Crystals of space group Pm that contain cobalt: lattice parameter b and mean nearest-neighbour distance

This brief collects calculated values of lattice parameter b and mean nearest-neighbour distance for 10 crystals of space group Pm that contain cobalt. All calculations were done with r2SCAN in the unnamed code.

```
crystal        b (Å)  mean nearest-neighbour distance (Å)
Al10Co3PtRh    4.166                               2.4444
Nb3Al5Co4      3.797                               2.5959
Co3Mo3Si2GeSn  3.507                               2.3381
CoNi2RuGe4     3.236                               2.3583
Ti2NbAl5Co4    3.694                               2.5463
Ti4CoNi2IrSi4  3.688                               2.4001
CoNi3Si2Ge2    3.284                               2.2896
TiCo3Ru3Mo     4.206                               2.5488
CoPt3Si2Ge2    3.563                               2.3945
CoPd3Si2Ge2    3.391                               2.3955
```

Of all entries, CoNi3Si2Ge2 shows the smallest mean nearest-neighbour distance, 2.2896 Å, while Nb3Al5Co4 shows the largest, 2.5959 Å. On the whole, the mean nearest-neighbour distance and the lattice parameter b rise together: a larger mean nearest-neighbour distance mostly goes with a larger lattice parameter b. Compare Nb3Al5Co4 with Al10Co3PtRh: the mean nearest-neighbour distance is 2.5959 Å for Nb3Al5Co4 and 2.4444 Å for Al10Co3PtRh, so Nb3Al5Co4 has the larger mean nearest-neighbour distance. Its lattice parameter b, however, is smaller, 3.797 Å against 4.166 Å.